# Calculated ionisation energy and mean nearest-neighbour distance of sheets that contain bismuth

For 11 sheets that contain bismuth, the ionisation energy and mean nearest-neighbour distance listed here come from calculations with PBE, carried out in VASP.

| crystal | ionisation energy (eV) | mean nearest-neighbour distance (Å) |
|---|---|---|
| BiSb5Te9 | 5.070 | 3.052 |
| BiBr3 | 7.296 | 2.903 |
| BiSb3Te2Se4 | 5.595 | 2.854 |
| SnBi2Te4 | 5.165 | 3.126 |
| Bi5SbS9 | 6.190 | 2.748 |
| Bi3Sb3Se5S4 | 5.693 | 2.756 |
| ScInBiSbTe6 | 5.155 | 2.940 |
| BiSbTe2S | 5.220 | 2.950 |
| InGeBiSe4 | 5.686 | 2.742 |
| Bi4TeS5 | 6.318 | 2.821 |
| BiSb3Te4Se2 | 5.129 | 3.002 |

The mean nearest-neighbour distance and the ionisation energy tend to pull in opposite directions: where the mean nearest-neighbour distance is larger, the ionisation energy is usually lower. Not every crystal follows suit. Although BiBr3 exceeds InGeBiSe4 in mean nearest-neighbour distance, with 2.903 Å against 2.742 Å, its ionisation energy of 7.296 eV is higher than that of InGeBiSe4, which is 5.686 eV. At one end of the range stands BiBr3, whose ionisation energy of 7.296 eV is the highest here. At the other end is BiSb5Te9, with 5.070 eV.